# Films with (001) faces that contain tellurium: calculated work function and surface energy

Using GPAW 26.7.0 with PBEsol, I calculated the work function and surface energy of 18 films with (001) faces that contain tellurium, as listed below.

| crystal | crystal structure | film | work function (eV) | surface energy (J/m²) |
|---|---|---|---|---|
| Te11Se(001) | C2 | 17.7 Å | 4.78 | 0.50 |
| PdTe2(001) | Pa-3 | 9.8 Å | 4.56 | 0.43 |
| Pb3Te2Se(001) | Immm | 6.7 Å | 4.58 | 0.50 |
| TiTe2(001) | Fd-3m | 8.1 Å | 5.01 | 0.45 |
| PdPtTe4(001) | P2_1/c | 13.3 Å | 4.60 | 0.40 |
| ReTe2(001) | Pa-3 | 9.8 Å | 4.57 | 0.68 |
| ReTeS(001) | F-43m | 10.0 Å | 4.67 | 0.65 |
| CeTe(001) | rock salt | 6.2 Å | 3.27 | 0.51 |
| Rh3Te4(001) | C2/m | 5.9 Å | 4.83 | 1.21 |
| RhTe2(001) | Pa-3 | 6.4 Å | 4.62 | 0.65 |
| MgNiTe4(001) | P2_1/c | 10.0 Å | 4.56 | 0.30 |
| TaTeS(001) | I-4m2 | 15.7 Å | 4.75 | 0.43 |
| MnTe2(001) | Pa-3 | 12.6 Å | 4.50 | 0.62 |
| CoCuTe4(001) | P2_1/c | 9.5 Å | 4.62 | 0.54 |
| Nb5Te4(001) | I4/m | 5.5 Å | 4.14 | 1.24 |
| CrGeTe2(001) | Pnnm | 8.1 Å | 4.35 | 0.50 |
| Ag2Te(001) | P2_1/c | 15.2 Å | 4.20 | 0.50 |
| FeTe2(001) | Pnnm | 9.6 Å | 4.67 | 1.12 |

Across these crystals, knowing the surface energy told little about the work function. The lowest surface energy belonged to MgNiTe4(001) (0.30 J/m²) and the highest surface energy to Nb5Te4(001) (1.24 J/m²).